This table contains calculated values of surface energy, density of states near the Fermi level and work function for 10 films that contain copper. The calculations used LDA and were carried out in GPAW.

```
crystal         crystal structure    film  surface energy (J/m²)  DOS within 0.2 eV of the Fermi level (states/eV per atom)  work function (eV)
NiCu(10-10)                  R-3m   5.6 Å                    2.6                                                      1.304                5.18
Al2CoCu(110)               P4/mmm   4.0 Å                    2.0                                                      0.848                4.93
Al4CuRu(11-20)               R-3m   4.0 Å                    1.6                                                      0.702                4.54
CuO(101)                 P4_2/mmc   7.5 Å                    0.9                                                      0.680                5.67
NiCu4(100)                   C2/m  10.7 Å                    2.2                                                      0.487                4.99
CuS2(001)                    Pa-3  11.5 Å                    0.4                                                      0.430                5.36
Al2CuAg(110)                 P4mm   8.0 Å                    1.3                                                      0.372                4.56
Cu2Au(11-20)            CdI2 type   6.8 Å                    1.5                                                      0.278                5.02
CuS(001)                     Cmcm  13.2 Å                    0.8                                                      0.203                4.01
CuH2(100)                  rutile  12.5 Å                    0.3                                                      0.143                5.34
```

Crystals with a higher density of states near the Fermi level mostly have a higher surface energy as well. Al4CuRu(11-20) and NiCu4(100) deviate from this tendency. Al4CuRu(11-20) has the higher density of states near the Fermi level of the two (0.702 states/eV per atom against 0.487 states/eV per atom), yet its surface energy is lower than that of NiCu4(100) (1.6 J/m² against 2.2 J/m²).

The comparison of CuO(101) with Cu2Au(11-20) gives a further deviation. Although the density of states near the Fermi level of CuO(101) is higher (0.680 states/eV per atom against 0.278 states/eV per atom), the surface energy of CuO(101) is lower (0.9 J/m² against 1.5 J/m²). Of all entries, NiCu(10-10) has the highest surface energy, 2.6 J/m², and CuH2(100) the lowest, 0.3 J/m².